The table lists band gap and mean nearest-neighbour distance for 16 crystals of space group P1. All values were calculated with PBEsol in VASP.

| crystal | band gap (eV) | mean nearest-neighbour distance (Å) |
|---|---|---|
| GaIn3Te3S | 0.00 | 2.85 |
| Sc2GeTe2Se2 | 0.00 | 2.71 |
| GaInSb2 | 0.00 | 2.70 |
| Pt2Te3Se | 0.00 | 2.63 |
| SiSn3 | 0.00 | 2.61 |
| Cd2GeSnAs4 | 0.00 | 2.51 |
| GaIn5As2P4 | 0.38 | 2.48 |
| Zn2Ge2SbAsP2 | 0.44 | 2.39 |
| Rb8SiGeO8 | 2.53 | 2.17 |
| Al2Ga2AsPN2 | 0.00 | 2.05 |
| TaNb3N4O4 | 1.60 | 2.01 |
| Mg4Hf2SiGeN8 | 2.70 | 1.92 |
| TiSiSnO6 | 3.30 | 1.72 |
| Al3GaB2N6 | 4.42 | 1.70 |
| Li3AgC2O6 | 2.50 | 1.52 |
| GeCO4 | 4.13 | 1.48 |

In general, the larger the mean nearest-neighbour distance, the smaller the band gap. This does not hold for GaIn5As2P4 and Al2Ga2AsPN2. GaIn5As2P4 has the larger mean nearest-neighbour distance of the two, 2.48 Å against 2.05 Å. Its band gap of 0.38 eV is larger than the 0.00 eV of Al2Ga2AsPN2. The table can be split by whether the crystals contain oxygen. The 5 that do have a mean band gap of 2.81 eV. The others have a mean of 0.72 eV. PBEsol usually gives band gaps smaller than the measured ones.